Computed lattice parameter a and formation energy for crystals of space group I-4 that contain sulfur

For 8 crystals of space group I-4 that contain sulfur, we calculated lattice parameter a and formation energy with MACE-MPA-0+D3(BJ) in MACE 0.3.16. The results are in the table. The mean atomic mass is not a calculated result. It follows from the formula.

```
crystal      a (Å)  formation energy (eV/atom)  mean atomic mass (u)
ZrHfTiSiS8  5.9286                       -1.23                    50
ZnGa2S4     5.3013                       -0.84                    48
AlGaCu2S4   5.2881                       -0.77                    44
Al2CuAuS4   5.4514                       -0.76                    55
In2CdS4     5.6331                       -0.67                    67
GaInCu2S4   5.3958                       -0.60                    55
GaCu2BS4    5.1108                       -0.55                    42
GaTlCu2S4   5.4312                       -0.47                    66
```

- Of all crystals here, ZrHfTiSiS8 has the largest lattice parameter a (5.9286 Å) and GaCu2BS4 the smallest lattice parameter a (5.1108 Å).
- Crystals with a higher mean atomic mass mostly have a larger lattice parameter a as well.
- GaTlCu2S4 is an exception. Its mean atomic mass is higher than that of ZrHfTiSiS8 (66 u against 50 u), but its lattice parameter a is smaller (5.4312 Å against 5.9286 Å).
- The 5 crystals that contain gallium have a mean lattice parameter a of 5.3054 Å. For the others, the mean is 5.6710 Å.